Using PBE in VASP, the ionisation energy, electron affinity, mean nearest-neighbour distance and minimum direct gap were calculated for 7 films that contain aluminium, and the results are tabulated below.

```
crystal	crystal structure	film	ionisation energy (eV)	electron affinity (eV)	mean nearest-neighbour distance (Å)	minimum direct gap (eV)
AlCuTe2(110)	I-42d	6.5 Å	5.14	4.8	2.59	0.421
AlGaPN(11-20)	P3m1	5.3 Å	5.44	4.4	1.98	1.160
AlGa2N3(010)	Imm2	4.8 Å	5.35	4.1	1.87	1.802
Al2Ga2InSb5(11-20)	R3m	8.9 Å	4.69	3.9	2.70	0.984
AlGaBiSb(11-20)	–	9 Å, Bi at the surface	4.41	3.8	2.71	0.724
Al4InAs2P3(11-20)	R3m	4.0 Å	5.76	3.7	2.36	2.191
ScAlN2(11-20)	P3m1	6.7 Å	4.37	2.2	1.90	2.192
```

The electron affinity of AlCuTe2(110) is the largest in the table, at 4.8 eV, and that of ScAlN2(11-20) the smallest, at 2.2 eV. Where the electron affinity is larger, the minimum direct gap is mostly smaller. For AlGaPN(11-20) and AlGaBiSb(11-20) the order is different: AlGaPN(11-20) has the larger electron affinity (4.4 eV versus 3.8 eV), while its minimum direct gap (1.160 eV) is larger than that of AlGaBiSb(11-20) (0.724 eV).